### Comparing layer spacing, interlayer binding energy, band gap and mean nearest-neighbour distance in sheets that contain selenium

The table below lists the layer spacing, interlayer binding energy, band gap and mean nearest-neighbour distance of 16 sheets that contain selenium. All values were calculated with PBE+D3(BJ) in VASP.

```
crystal,form,layer spacing (Å),binding energy of the two layers (J/m²),band gap (eV),mean nearest-neighbour distance (Å)
NiPtSe2,"turned 180°, Se over Pt",6.381,0.724,0.00,2.3718
WSeS,"parallel, S over a hollow",6.265,0.534,0.98,2.4544
GaSe,"turned 180°, Se over Se",8.595,0.197,1.66,2.4613
GaInSeS,"turned 180°, S over Se",8.703,0.189,1.32,2.5070
TiSe2,"parallel, Se over a deeper Se",5.939,0.537,0.00,2.5435
Al2TeSe,"turned 180°, Se over a hollow",8.321,0.275,1.40,2.5499
GaInSe2,"parallel, Se over Se",8.867,0.192,1.21,2.5721
Pt3Te2Se4,"parallel, Se over Te",14.678,0.813,0.00,2.5809
In2SeS,"turned 180°, Se over S",8.938,0.183,1.29,2.5980
PtTeSe,"turned 180°, Te over Te",5.334,0.579,0.00,2.5982
TaSe2,"turned 180°, Se over Se",6.837,0.381,0.00,2.5983
ZrSeS,"turned 180°, S over Zr",5.997,0.378,0.51,2.6013
WTeSe,"turned 180°, Te over W",6.643,0.595,0.84,2.6063
GaInTeSe,"parallel, Te over In",8.316,0.300,1.01,2.6473
SnTeSe,"turned 180°, Te over Sn",6.236,0.387,0.00,2.8268
InBiTe2Se,"turned 180°, Te over In",9.820,0.401,0.26,2.9604
```

Comparing any two crystals in the table, the one with the higher interlayer binding energy will usually have the smaller band gap. This is a general pattern rather than a rule without exceptions. WTeSe does not follow this pattern. Its interlayer binding energy of 0.595 J/m² is higher than the 0.381 J/m² of TaSe2, yet its band gap, 0.84 eV, is larger than that of TaSe2 (0.00 eV). For WSeS the interlayer binding energy is 0.534 J/m², and for TiSe2 it is 0.537 J/m², which is very close. The band gap of the two is not close at all: 0.98 eV compared with 0.00 eV. On average, the band gap is 1.30 eV for the 4 crystals that contain gallium and 0.44 eV for all the others.